# Table of minimum direct gap and effective electron mass for crystals that contain zinc

Using GPAW with TASK, the minimum direct gap and effective electron mass were computed for 9 crystals that contain zinc. The table below summarises the results. Before these calculations, the structures had been relaxed using HSE06. The mean atomic mass did not come from the calculations. It was obtained directly from the formula of each crystal.

```
crystal     structure  mean atomic mass (u)  minimum direct gap (eV)  electron mass (mₑ)
ZnTe         wurtzite                  96.5                     2.58               0.148
ZnHgPbSe3        P3m1                 118.3                     1.66               0.212
ZnS          wurtzite                  48.7                     3.83               0.238
ZnO          wurtzite                  40.7                     2.04               0.249
MgZn2CdS4       I-42m                  49.5                     3.75               0.270
ZnCuAgSiS4        I-4                  49.1                     2.31               0.284
ZnSnPbSe3        P3m1                 104.7                     2.13               0.698
ZnCdPbSe3        P3m1                 103.7                     2.50               0.740
MgZnPbSe3        P3m1                  89.0                     2.53               0.840
```

The values did not reveal any clear connection between the mean atomic mass and the effective electron mass. The largest effective electron mass in the table was that of MgZnPbSe3 (0.840 mₑ), and the smallest was that of ZnTe (0.148 mₑ). A mean effective electron mass of 0.622 mₑ was found for the 4 crystals that contain lead, against 0.238 mₑ for the rest.